# Formation energy, minimum direct gap and density for crystals of space group P-6m2

This table holds 8 crystals of space group P-6m2. Its columns give the formation energy, minimum direct gap and density. All values came from LDA calculations in the unnamed code.

| crystal | formation energy (eV/atom) | minimum direct gap (eV) | density (g/cm³) |
|---|---|---|---|
| WMoSe4 | −0.6699 | 1.4 | 8.47 |
| AlGaIn2O6 | −2.3246 | 2.4 | 6.43 |
| AlB5N6 | −0.9566 | 2.5 | 2.32 |
| SnSiO4 | −2.2195 | 2.9 | 2.66 |
| TiSiO4 | −3.1494 | 4.0 | 1.93 |
| SiGeO4 | −2.4073 | 4.3 | 2.47 |
| BN | −1.5078 | 4.3 | 2.38 |
| SiCO4 | −1.9630 | 5.4 | 2.20 |

A higher density generally went with a smaller minimum direct gap. This was a tendency, not a strict rule. SiGeO4 went against this. Its density was higher than that of AlB5N6 (2.47 g/cm³ against 2.32 g/cm³). Yet its minimum direct gap was larger: 4.3 eV against 2.5 eV. The density ranged from 1.93 g/cm³ for TiSiO4 to 8.47 g/cm³ for WMoSe4. Measured volumes are usually slightly larger than those from LDA. Densities from LDA are accordingly slightly high.